In this exercise we work with 13 point defects in crystals that contain iridium, whose density of states near the Fermi level and maximum shift of a host atom were computed at the PBE level in VASP.

```
crystal	crystal structure	defect	DOS within 0.4 eV of the Fermi level (states/eV per atom)	max. shift of a host atom (Å)
IrRu	R-3m	Ru-on-Ir antisite, cell of 32 atoms	0.982	0.009
Ir3RuO8	Cmmm	Ru-on-Ir antisite (site 1 of 2), cell of 24 atoms	0.509	0.014
PdIr2	I4/mmm	Ir-on-Pd antisite, cell of 27 atoms	1.231	0.027
AlIr	CsCl type	Ir-on-Al antisite, cell of 32 atoms	0.382	0.053
HfIr3	Cu3Au type	Ir-on-Hf antisite, cell of 32 atoms	0.696	0.063
Ir2P	antifluorite	P interstitial, cell of 25 atoms	0.236	0.104
CaIrO3	Cmcm	O vacancy (4-fold site), cell of 29 atoms	0.518	0.136
IrO2	rutile	Ir vacancy, cell of 23 atoms	0.571	0.143
IrWO6	P4/mmm	W vacancy, cell of 31 atoms	0.504	0.166
TiIrO4	Cmmm	Ti vacancy, cell of 23 atoms	0.567	0.205
PtIrSi2	P2_1/m	Ir interstitial, cell of 33 atoms	0.236	0.337
Sc4Ir7Si6	Im-3m	Sc-on-Si antisite, cell of 34 atoms	0.445	0.378
Ir	hcp	Ir interstitial, cell of 37 atoms	1.161	1.113
```

Of all entries, the Ir interstitial in Ir shows the largest maximum shift of a host atom (1.113 Å), while the Ru-on-Ir antisite in IrRu shows the smallest (0.009 Å). Comparing maximum shift of a host atom with density of states near the Fermi level row by row, no consistent pattern appears.